# Density, band gap and volume per atom of crystals of space group I-42m from calculation

For 10 crystals of space group I-42m, the following table gives the density, band gap and volume per atom. These values come from calculations with PBE, carried out in VASP. Unlike the other columns, the mean atomic mass is not computed from the calculations. It is fixed by the formula alone.

| crystal | mean atomic mass (u) | density (g/cm³) | band gap (eV) | volume per atom (Å³) |
|---|---|---|---|---|
| AlIn3Sb4 | 107.31 | 5.13 | 0.00 | 34.75 |
| In4SbAs3 | 100.73 | 5.35 | 0.00 | 31.26 |
| GaIn3As4 | 89.23 | 5.28 | 0.00 | 28.06 |
| CdHg3S4 | 105.30 | 6.51 | 0.00 | 26.84 |
| Be3CdTe4 | 81.23 | 5.24 | 2.05 | 25.74 |
| Ga3InP4 | 55.99 | 4.20 | 1.15 | 22.15 |
| Be3CdSe4 | 56.92 | 4.71 | 2.61 | 20.07 |
| MgZn4O | 50.30 | 4.84 | 0.00 | 17.27 |
| Be3CdS4 | 33.46 | 3.27 | 3.21 | 16.97 |
| BP | 20.89 | 2.21 | 1.32 | 15.72 |

Going down a group for one element while keeping the rest fixed, as in Be3CdS4 3.21 eV, Be3CdSe4 2.61 eV, Be3CdTe4 2.05 eV, the band gap decreases steadily. The table suggests that the band gap runs against the density, so that a higher density generally goes along with a smaller band gap. A counterexample is provided by Be3CdTe4, whose density of 5.24 g/cm³ is higher than the 4.20 g/cm³ of Ga3InP4, while its band gap (2.05 eV) is nevertheless larger than the 1.15 eV of Ga3InP4. The 3 crystals that contain beryllium have a mean band gap of 2.62 eV, compared with 0.35 eV for the remaining ones.